### Results for elemental crystals: volume per atom, density and degree of spin polarisation near the Fermi level

This section reports volume per atom, density and degree of spin polarisation near the Fermi level of 6 elemental crystals, computed with PBE in SIESTA.

\begin{tabular}{lrrrr}
\hline
crystal & structure & volume per atom (Å³) & density (g/cm³) & degree of spin polarisation (\%) \\
\hline
Co & bcc & 11.126 & 8.80 & 80.28 \\
Co & I4/mmm & 11.103 & 8.81 & 79.52 \\
Ni & bcc & 11.033 & 8.83 & 74.72 \\
Co & fcc & 10.921 & 8.96 & 73.79 \\
Ni & hcp & 10.920 & 8.92 & 83.90 \\
Ni & fcc & 10.885 & 8.95 & 79.67 \\
\hline
\end{tabular}

Co (fcc) has the highest density in this set (8.96 g/cm³). The lowest value is that of Co (bcc) (8.80 g/cm³). A larger volume per atom mostly goes with a lower density in this set. A counterexample is Co (fcc) against Ni (hcp): its volume per atom is larger (10.921 Å³ against 10.920 Å³), but its density of 8.96 g/cm³ is higher than the 8.92 g/cm³ of Ni (hcp).